# Table of band gaps for crystals that contain palladium

This table covers 7 crystals that contain palladium. Their band gaps were calculated with GLLB-SC using GPAW. Structural relaxation preceded these calculations and was done with rev-vdW-DF2. Only the formula is needed for the mean atomic mass, which is therefore not a result of the calculations.

```
crystal	structure	band gap (eV)	mean atomic mass (u)
PdSeO3	P2_1/m	2.2	46.68
PdCl2	C2/c	1.8	59.11
PdBrCl	Cc	1.5	73.92
PdBrCl	P2/c	1.2	73.92
PdPtSe2S2	P-1	0.8	87.26
PdPtSe2S2	Pc	0.6	87.26
PdBr2	C2/c	1.3	88.74
```

Of the crystals listed, PdSeO3 has the largest band gap, 2.2 eV, and PdPtSe2S2 (Pc) the smallest, 0.6 eV. The band gap and the mean atomic mass mostly move in opposite directions in this table. Against the trend, PdBr2 combines a larger band gap than PdPtSe2S2 (P-1) (1.3 eV versus 0.8 eV) with a higher mean atomic mass (88.74 u versus 87.26 u).